This table covers 7 films that contain nitrogen. For each crystal it gives band gap and ionisation energy, as calculated with HSE06@PBE in GPAW 26.7.0. The crystal structures had been relaxed beforehand with PBEsol.

| crystal | crystal structure | film | band gap (eV) | ionisation energy (eV) |
|---|---|---|---|---|
| YN(001) | rock salt | 12.1 Å | 1.30 | 3.93 |
| AlB3PN3(010) | Cm | 4.2 Å | 1.54 | 5.87 |
| CaGeN2(110) | I-42d | 5.7 Å | 2.89 | 5.20 |
| InAlN2(110) | I-42d | 8.3 Å | 1.99 | 6.08 |
| AlGa2P2N(100) | Imm2 | 5.4 Å | 0.96 | 5.49 |
| GaAlN2(11-20) | – | 8 Å, Al at the surface | 3.42 | 6.59 |
| TaNO(100) | C2/m | 6.2 Å | 3.83 | 8.14 |

Where the band gap is larger, the ionisation energy is usually higher too. Compare CaGeN2(110) with AlB3PN3(010). The band gap of CaGeN2(110) is larger: 2.89 eV against 1.54 eV. The ionisation energy of CaGeN2(110) is lower: 5.20 eV against 5.87 eV. At 8.14 eV, TaNO(100) has the highest ionisation energy in the table. At the other end stands YN(001), with 3.93 eV.